**Calculated maximum zone-centre phonon frequency without LO shift, density and mean nearest-neighbour distance for crystals of space group Imm2 that contain silicon**

This memo covers 14 crystals of space group Imm2 that contain silicon. For each one the table gives maximum zone-centre phonon frequency without LO shift, density and mean nearest-neighbour distance, as calculated with MACE-MPA-0 in MACE 0.3.16.

```
crystal    max. phonon at Γ, no LO shift (cm⁻¹)  density (g/cm³)  mean nearest-neighbour distance (Å)
Hf3Si3N8                                  867.7             7.36                                 1.81
TaSi2SnC2                                 665.2             7.09                                 2.05
Si2SnPbO8                                 788.6             6.50                                 1.83
HfSi2SnO8                                 871.5             6.46                                 1.82
TaSi4C5                                   708.7             5.19                                 1.93
ZnSiO3                                    835.7             5.13                                 1.86
TiCrSi2                                   336.6             4.95                                 2.47
ZrSi4SnC4                                 752.3             4.65                                 2.06
Si2Ge3Sn                                  297.4             4.56                                 2.45
VSi4SnC4                                  742.8             4.23                                 1.99
NbSi4C5                                   704.4             3.92                                 1.92
VSi4C5                                    764.1             3.43                                 1.90
Si5Sn                                     424.1             3.15                                 2.41
Si9C                                      521.9             2.42                                 2.20
```

For maximum zone-centre phonon frequency without LO shift, the range runs from 297.4 cm⁻¹ for Si2Ge3Sn up to 871.5 cm⁻¹ for HfSi2SnO8. Sorting by mean nearest-neighbour distance mostly sorts by maximum zone-centre phonon frequency without LO shift in reverse: crystals with a larger mean nearest-neighbour distance generally show a lower maximum zone-centre phonon frequency without LO shift. Compare ZrSi4SnC4 with NbSi4C5: ZrSi4SnC4 has the larger mean nearest-neighbour distance, 2.06 Å against 1.92 Å, and still its maximum zone-centre phonon frequency without LO shift is higher, 752.3 cm⁻¹ against 704.4 cm⁻¹.